Crystals of two elements: Young's modulus, Poisson's ratio and transverse speed of sound

This section reports calculated Young's modulus, Poisson's ratio and transverse speed of sound for 10 crystals of two elements. All values come from MACE-MPA-0 calculations carried out in MACE 0.3.16.

\begin{tabular}{lrrr}
\hline
crystal & Young's modulus (GPa) & Poisson's ratio & transverse speed of sound (km/s) \\
\hline
Ba2Te3 (I4\_1md) & 32 & 0.3072 & 1.5 \\
CoGe (CsCl type) & 87 & 0.4203 & 1.8 \\
PaN (NiAs type) & 135 & 0.3788 & 1.9 \\
MnW3 (Pm-3n) & 196 & 0.2384 & 2.2 \\
MnW (CsCl type) & 199 & 0.3572 & 2.2 \\
Fe3As (Pm-3n) & 154 & 0.3669 & 2.6 \\
TaW7 (Im-3m) & 379 & 0.3229 & 2.8 \\
HfAl3 (Cu3Au type) & 171 & 0.2545 & 3.3 \\
Fe3C2 (Pnma) & 259 & 0.2283 & 3.6 \\
TiS (I4\_1md) & 207 & 0.2907 & 4.2 \\
\hline
\end{tabular}

- The highest Young's modulus in the table belongs to TaW7 (379 GPa). The lowest Young's modulus belongs to Ba2Te3 (32 GPa).
- On balance, a higher transverse speed of sound goes with a higher Young's modulus in this set.
- One departure from the trend involves HfAl3 and MnW. The transverse speed of sound is 3.3 km/s for HfAl3 and 2.2 km/s for MnW, whereas the Young's modulus is 171 GPa and 199 GPa respectively, so the Young's modulus of HfAl3 is lower despite its higher transverse speed of sound.
- Likewise, TiS has a higher transverse speed of sound than TaW7 (4.2 km/s and 2.8 km/s respectively), whereas its Young's modulus, at 207 GPa, is lower than that of TaW7, at 379 GPa.
- A mean Young's modulus of 258 GPa is found for the 3 crystals that contain tungsten, and one of 149 GPa for those that do not.